For this report I calculated the mean nearest-neighbour distance and surface energy of 8 films that contain lanthanum with SevenNet-l3i5+D3(BJ), using SevenNet 0.13.0, and the results are collected in the table.

```
crystal          crystal structure    film  mean nearest-neighbour distance (Å)  surface energy (J/m²)
LaTaSiGeO8(100)              I-4m2   3.5 Å                                1.782                  1.023
LaClO(100)                  P4/nmm   8.3 Å                                2.546                  0.818
LaYO3(11-20)                  P3m1   5.7 Å                                2.207                  1.426
BaLa2HfO6(001)              P2_1/c  17.4 Å                                2.191                  1.158
Ba2LaNbO6(010)                C2/m   6.1 Å                                2.136                  1.039
La2SO2(10-11)                P-3m1   9.3 Å                                2.480                  0.806
LaCuSeO(100)                P4/nmm   4.0 Å                                2.358                  0.871
La2O3(0001)                  P-3m1   6.2 Å                                2.422                  0.921
```

Crystals with a higher surface energy mostly have a smaller mean nearest-neighbour distance, though this is a tendency and not a strict rule. For LaYO3(11-20) and LaTaSiGeO8(100), the relation is reversed. The surface energy of LaYO3(11-20) is higher (1.426 J/m² against 1.023 J/m²), but its mean nearest-neighbour distance is larger (2.207 Å against 1.782 Å). The surface energy ranges from 0.806 J/m² for La2SO2(10-11) to 1.426 J/m² for LaYO3(11-20).